**Point defects in crystals that contain gallium compared by outward shift of the neighbours, defect formation energy and maximum shift of a host atom**

Here we look at 10 point defects in crystals that contain gallium. For each one, the outward shift of the neighbours, defect formation energy and maximum shift of a host atom were computed with PET-OMat-S, using UPET, and the results are collected in the table.

| crystal | crystal structure | defect | mean outward shift of neighbours (Å) | defect formation energy (eV) | max. shift of a host atom (Å) |
|---|---|---|---|---|---|
| GaInAsP | Pmm2 | P vacancy (next to 4 Ga), cell of 23 atoms | -0.1 | 2.5 | 0.939 |
| Al2Ga2InSb5 | R3m | Sb vacancy (next to 1 Ga and 3 In), cell of 29 atoms | -0.3 | 1.6 | 0.599 |
| Ga2PN | P3m1 | P vacancy (site 2 of 3), cell of 35 atoms | -0.1 | 1.2 | 0.348 |
| GaCuS2 | P4/mmm | S-on-Cu antisite, cell of 32 atoms | 0.0 | 1.4 | 0.315 |
| Ga3Sb2As | P3m1 | Ga-on-Sb antisite (site 1 of 2), cell of 24 atoms | -0.1 | 1.0 | 0.159 |
| Ga2In3Sb2P3 | R3m | In-on-Ga antisite (site 1 of 2), cell of 30 atoms | 0.1 | 0.0 | 0.145 |
| Al7GaSb4As4 | Cm | As-on-Sb antisite (site 2 of 4), cell of 32 atoms | -0.1 | -0.6 | 0.136 |
| GaAlP2 | R3m | Ga-on-P antisite (next to 1 Al and 3 Ga), cell of 28 atoms | 0.1 | 2.8 | 0.132 |
| Ga2InAs3 | P3m1 | As-on-Ga antisite (site 2 of 2), cell of 24 atoms | 0.1 | 1.6 | 0.114 |
| MnGa2S4 | I-4 | Mn-on-Ga antisite (site 1 of 2), cell of 35 atoms | 0.1 | 0.9 | 0.060 |

A crystal with a larger outward shift of the neighbours will, more often than not, have a smaller maximum shift of a host atom. The trend breaks for the S-on-Cu antisite in GaCuS2 and the As-on-Sb antisite in Al7GaSb4As4: the S-on-Cu antisite in GaCuS2 has a larger outward shift of the neighbours (0.0 Å, against -0.1 Å for the As-on-Sb antisite in Al7GaSb4As4), but the maximum shift of a host atom of the S-on-Cu antisite in GaCuS2 is larger, at 0.315 Å against 0.136 Å. Of all the crystals listed, the P vacancy in GaInAsP has the largest maximum shift of a host atom and the Mn-on-Ga antisite in MnGa2S4 the smallest maximum shift of a host atom, with 0.939 Å and 0.060 Å. Group the crystals by whether they contain indium. The 4 that do have a mean maximum shift of a host atom of 0.449 Å, the others one of 0.192 Å.

All defects are taken as neutral. Their energies refer to atoms exchanged with the pure elements.